## Worked example: volumes per atom of crystals that contain magnesium

In this example, 9 crystals that contain magnesium are compared. Their volumes per atom were calculated with PET-OMat-S, using UPET. The mean atomic mass in the table is not a result of the calculations. It follows directly from the formula.

```
crystal       structure  mean atomic mass (u)  volume per atom (Å³)
Li4MgGeO4          C2/m                  18.9                 9.688
LiMg14Ti           Amm2                  24.7                22.055
Mg4Si2GeSnN8         P1                  28.5                11.974
MgSnO2           Pmc2_1                  43.8                17.482
MgZn5S6            P31m                  45.3                20.687
MgZnCd2Se4           P1                  78.8                27.511
Cs2MgCdBr6        P-3m1                  88.2                36.375
MgZn3Te4           Amm2                  91.4                30.814
MgPb          NiAs type                 115.8                28.487
```

For Cs2MgCdBr6, the volume per atom is largest in the table, at 36.375 Å³. For Li4MgGeO4, it is smallest, at 9.688 Å³. In general, the volume per atom tends to be larger where the mean atomic mass is higher. This is a tendency, not a strict rule. An exception to this tendency is formed by MgSnO2 and LiMg14Ti. The mean atomic mass of MgSnO2 is higher (43.8 u against 24.7 u), yet its volume per atom (17.482 Å³) is smaller than that of LiMg14Ti (22.055 Å³). A second case of this kind is given by MgPb and Cs2MgCdBr6. The mean atomic mass is 115.8 u for MgPb and 88.2 u for Cs2MgCdBr6, so it is higher for MgPb. The volume per atom, however, is 28.487 Å³ for MgPb and 36.375 Å³ for Cs2MgCdBr6, which means that it is smaller for MgPb.